Crystals of four elements: maximum atomic spin moments

Listed are 9 crystals of four elements together with their maximum atomic spin moments. The numbers come from calculations with rev-vdW-DF2, run in VASP. The crystal structures were relaxed beforehand with PBE, a different method from the one used for the values here. The mean atomic mass column is derived from the formula and is not a computed property.

| crystal | max. spin moment of an atom (μB) | mean atomic mass (u) |
|---|---|---|
| TiNb2Co8Mo (P-4m2) | 0.41 | 66.8 |
| HfCrCN (R3m) | 2.38 | 64.1 |
| Nb2Co8CuMo (P-4m2) | 0.75 | 68.1 |
| Sr2TiRuO6 (I4/m) | 1.37 | 42.0 |
| Ta2VMoO8 (Cm) | 1.96 | 53.1 |
| HfTaAl4Co6 (Pmm2) | 0.53 | 68.4 |
| Ti2NbVO8 (Cmm2) | 1.49 | 30.6 |
| TaNb2Co8Mo (P-4m2) | 0.26 | 77.8 |
| ZrTaAl4Co6 (Pmm2) | 0.53 | 61.1 |

By and large, the mean atomic mass and the maximum atomic spin moment move in opposite directions here: where the mean atomic mass is higher, the maximum atomic spin moment is usually smaller. Compare HfCrCN with Sr2TiRuO6. The mean atomic mass is 64.1 u for HfCrCN and 42.0 u for Sr2TiRuO6, so HfCrCN has the higher mean atomic mass. Even so, its maximum atomic spin moment is larger: 2.38 μB against 1.37 μB.